The maximum shift of a host atom, outward shift of the neighbours and defect formation energy of 8 point defects in crystals that contain arsenic were computed at the SevenNet-l3i5 level with SevenNet. The table below collects the results.

| crystal | crystal structure | defect | max. shift of a host atom (Å) | mean outward shift of neighbours (Å) | defect formation energy (eV) |
|---|---|---|---|---|---|
| SrPtAs | P6_3/mmc | Sr vacancy, cell of 23 atoms | 0.05 | 0.0 | 3.661 |
| Zr2As3Se | P4mm | Zr vacancy (next to 8 As and 1 Se), cell of 23 atoms | 0.09 | -0.1 | 3.507 |
| Ga2AsP | F-43m | P-on-Ga antisite (next to 4 P), cell of 32 atoms | 0.07 | 0.1 | 2.247 |
| In2AsP | Pmm2 | As vacancy (site 3 of 3), cell of 23 atoms | 0.91 | -0.3 | 2.234 |
| AlInAsP | Pm | In-on-As antisite (site 2 of 3), cell of 24 atoms | 0.26 | 0.2 | 2.218 |
| Na3Sc3Ag6As4P2 | P321 | P vacancy, cell of 35 atoms | 0.27 | 0.0 | 2.160 |
| Al3BAs2P2 | P3m1 | As vacancy (next to 1 Al and 3 B), cell of 31 atoms | 1.19 | 0.9 | 1.112 |
| Ga3InSb2As2 | Amm2 | As-on-Sb antisite (next to 4 Ga), cell of 32 atoms | 0.13 | -0.1 | -0.251 |

The As vacancy in Al3BAs2P2 had the largest maximum shift of a host atom in the table (1.19 Å), and the Sr vacancy in SrPtAs had the smallest maximum shift of a host atom (0.05 Å). As a tendency, the maximum shift of a host atom was smaller for crystals with a higher defect formation energy. Against this tendency, the maximum shift of a host atom of the As vacancy in In2AsP (0.91 Å) was larger than that of the As-on-Sb antisite in Ga3InSb2As2 (0.13 Å), even though its defect formation energy was higher (2.234 eV against -0.251 eV). The defect formation energy of the P-on-Ga antisite in Ga2AsP (2.247 eV) was close to that of the As vacancy in In2AsP (2.234 eV). Their maximum shift of a host atom, however, was clearly different, at 0.07 Å and 0.91 Å.

The defects were neutral, and their energies were for atoms exchanged with the pure elements.